# Computed bulk modulus, shear modulus and Debye temperature for crystals that contain cobalt

Here we summarize MACE-MPA-0 calculations in MACE 0.3.16 of the bulk modulus, shear modulus and Debye temperature for 12 crystals that contain cobalt. Whether all of these crystals can actually be made is not something these calculations tell us. Some exist only on paper.

```
crystal,bulk modulus (GPa),shear modulus (GPa),elastic Debye temperature (K)
Al4CoCuO8 (F-43m),174.97,77.0,655.8
ZrTiV2Co4Si4 (Pm),189.63,85.4,522.9
Ti3Al3Co2IrRu3 (Imm2),227.37,113.9,508.7
TaNbCo6 (Fm-3m),238.18,112.8,469.1
TaCo3Ru3W (P4mm),272.83,128.7,439.1
Co2Ni2SiGe3 (P1),150.19,67.8,420.9
ZrCoGe2 (P4/nmm),131.96,78.2,419.9
AlCoRuSn (P4mm),173.20,81.0,414.0
TiCoPtRu (Pmmm),221.27,105.5,409.0
CoCuPt (I4mm),174.90,78.1,340.7
FeCo2Pd2 (I4/mmm),153.25,52.9,330.2
Sr4CoCuN4 (C2/m),62.17,29.4,311.8
```

The bulk modulus is highest for TaCo3Ru3W, with 272.83 GPa, and lowest for Sr4CoCuN4, with 62.17 GPa. If you sort the crystals by shear modulus, the bulk modulus mostly increases along with it, though a few crystals break the pattern. The trend does not hold for ZrCoGe2 and Al4CoCuO8. With 78.2 GPa against 77.0 GPa, ZrCoGe2 has the higher shear modulus, and still its bulk modulus, at 131.96 GPa, is lower than that of Al4CoCuO8, at 174.97 GPa. If we split the table, the 4 crystals that contain ruthenium come to a mean bulk modulus of 223.67 GPa, compared with 159.41 GPa for the remaining ones.